Crystals that contain tungsten: Debye temperature, longitudinal speed of sound and Young's modulus

Each row is one of 10 crystals that contain tungsten, with its calculated Debye temperature, longitudinal speed of sound and Young's modulus. The method was SevenNet-l3i5, and the program was SevenNet.

```json
[
  {"crystal": "ZrTiW2Si4 (Pmm2)", "elastic Debye temperature (K)": 317.28, "longitudinal speed of sound (km/s)": 4.885, "Young's modulus (GPa)": 123.6},
  {"crystal": "GaW3C (Pm-3m)", "elastic Debye temperature (K)": 252.78, "longitudinal speed of sound (km/s)": 4.512, "Young's modulus (GPa)": 136.1},
  {"crystal": "VW4N5 (I4/m)", "elastic Debye temperature (K)": 291.98, "longitudinal speed of sound (km/s)": 5.036, "Young's modulus (GPa)": 139.4},
  {"crystal": "RuWO5 (Amm2)", "elastic Debye temperature (K)": 452.02, "longitudinal speed of sound (km/s)": 6.444, "Young's modulus (GPa)": 177.4},
  {"crystal": "Ti4W3MoSi8 (Pm)", "elastic Debye temperature (K)": 407.40, "longitudinal speed of sound (km/s)": 6.069, "Young's modulus (GPa)": 180.4},
  {"crystal": "HfTaW4 (F-43m)", "elastic Debye temperature (K)": 254.17, "longitudinal speed of sound (km/s)": 4.431, "Young's modulus (GPa)": 182.0},
  {"crystal": "HfWO4 (Pc)", "elastic Debye temperature (K)": 390.61, "longitudinal speed of sound (km/s)": 5.534, "Young's modulus (GPa)": 190.9},
  {"crystal": "TiCo6W (P-6m2)", "elastic Debye temperature (K)": 393.58, "longitudinal speed of sound (km/s)": 5.619, "Young's modulus (GPa)": 200.7},
  {"crystal": "WMoC (I-4m2)", "elastic Debye temperature (K)": 353.09, "longitudinal speed of sound (km/s)": 5.149, "Young's modulus (GPa)": 208.6},
  {"crystal": "W5SiB2 (I4/mcm)", "elastic Debye temperature (K)": 363.95, "longitudinal speed of sound (km/s)": 5.478, "Young's modulus (GPa)": 275.2}
]
```

Where the longitudinal speed of sound is higher, the Debye temperature is mostly higher too. One exception is GaW3C. Its longitudinal speed of sound is higher than that of HfTaW4, 4.512 km/s against 4.431 km/s. Yet its Debye temperature is lower, 252.78 K against 254.17 K. The longitudinal speed of sound ranges from 4.431 km/s for HfTaW4 to 6.444 km/s for RuWO5.